### On the band gaps of crystals of space group Cm that contain selenium

We calculated the band gaps of 9 crystals of space group Cm that contain selenium with LDA (VWN), running FLEUR, and the values are set out in the table below. Before these calculations, the structures had been relaxed with a different method, r2SCAN. No calculation was needed for the mean atomic mass, which was obtained from the formula of each crystal.

| crystal | band gap (eV) | mean atomic mass (u) |
|---|---|---|
| Ir3Te2Se4 | 0.0 | 128 |
| HgCdSe2 | 0.0 | 118 |
| Ge2Sn2Te3Se | 0.2 | 106 |
| Cd2SeS | 0.5 | 84 |
| MnCdSe2 | 0.6 | 81 |
| NaYSeS | 1.9 | 56 |
| Mg2ZnCdSeS3 | 1.8 | 50 |
| ZnCu2SiSeS3 | 0.9 | 49 |
| CaCu2SiSeS3 | 1.4 | 46 |

Where the band gap was larger, the mean atomic mass was mostly lower. This did not hold for NaYSeS and ZnCu2SiSeS3. The band gap of NaYSeS was larger (1.9 eV against 0.9 eV), while its mean atomic mass was higher (56 u against 49 u). With LDA (VWN), calculated band gaps usually came out smaller than measured values.